### Worked example: band gaps of crystals of two elements

We look at 15 crystals of two elements. The table gives their band gaps. The values were calculated in GPAW with PBEsol+D3(BJ). Structure relaxation was done earlier, with r2SCAN+D3(BJ). The mean atomic mass is not a calculated result. It follows from the formula.

| crystal | structure | band gap (eV) | mean atomic mass (u) |
|---|---|---|---|
| BeCl2 | Ibam | 6.51 | 26.6 |
| P4S5 | P2_1/m | 2.16 | 31.6 |
| AsS | NiAs type | 0.00 | 53.5 |
| BaS2 | I4/mmm | 1.10 | 67.2 |
| GeC | rock salt | 0.00 | 42.3 |
| BeTe | R-3m | 2.51 | 68.3 |
| BaS2 | Cmmm | 0.81 | 67.2 |
| TeBr4 | I4_1/amd | 2.29 | 89.4 |
| GeC | NiAs type | 0.00 | 42.3 |
| BaS2 | Cmce | 1.78 | 67.2 |
| In2Te3 | R-3m | 0.00 | 122.5 |
| HCl | Cmc2_1 | 5.84 | 18.2 |
| HgCl | I4/mmm | 2.31 | 118.0 |
| InSe | R3m | 0.30 | 96.9 |
| SiS2 | CdI2 type | 1.37 | 30.7 |

On average, the band gap is 4.89 eV for the crystals that contain chlorine, of which there are 3. It is 1.03 eV for the rest. In this table, knowing the mean atomic mass does not tell us much about the band gap.

Measured band gaps are usually larger than those calculated with PBEsol+D3(BJ).